This memo covers 17 crystals that contain tellurium. Their formation energy and volume per atom come from LDA calculations run in VASP and are given in the table that follows.

| crystal | formation energy (eV/atom) | volume per atom (Å³) |
|---|---|---|
| In4TeSe2S (R3m) | -0.4340 | 28.429 |
| In4TeSe2S (P3m1) | -0.4333 | 28.499 |
| BiSb3Te6 (R3m) | -0.1424 | 31.398 |
| Ge2BiSbTe5 (Cm) | -0.0714 | 30.081 |
| SnPbTeS (P4/mmm) | -0.3307 | 28.078 |
| Hg2TeS (P3m1) | -0.1482 | 29.121 |
| GeSb2Te4 (I-4m2) | 0.0014 | 30.190 |
| ZnCdHg2Te2S2 (P3m1) | -0.3155 | 27.290 |
| In2TeS (Fmmm) | -0.3324 | 26.789 |
| MgHg4Te5 (Imm2) | -0.2719 | 33.399 |
| Ge2Bi2Te5 (Cm) | -0.0914 | 30.719 |
| CdHg4Te5 (Imm2) | -0.1813 | 33.530 |
| WTeO6 (P4mm) | -1.7990 | 13.435 |
| HgTe (P6_3/mmc) | 0.0137 | 32.584 |
| HgZnTe2 (P-4m2) | -0.2523 | 30.193 |
| VWTe2Se2 (P3m1) | -0.4148 | 21.337 |
| AlBiTeO2 (I4mm) | -1.5434 | 17.210 |

Of the crystals listed, HgTe has the highest formation energy (0.0137 eV/atom) and WTeO6 has the lowest formation energy (-1.7990 eV/atom). Sorting by volume per atom and by formation energy gives broadly similar orders, since crystals with a larger volume per atom tend to have a higher formation energy. A counterexample: MgHg4Te5 (volume per atom 33.399 Å³, formation energy -0.2719 eV/atom) and Ge2BiSbTe5 (volume per atom 30.081 Å³, formation energy -0.0714 eV/atom). The volume per atom of MgHg4Te5 is larger, yet its formation energy is lower. CdHg4Te5 and GeSb2Te4 form a further exception. CdHg4Te5 has 33.530 Å³ for its volume per atom and GeSb2Te4 has 30.190 Å³, so the volume per atom of CdHg4Te5 is larger. Even so, CdHg4Te5 has a formation energy of -0.1813 eV/atom, which is lower than the 0.0014 eV/atom of GeSb2Te4.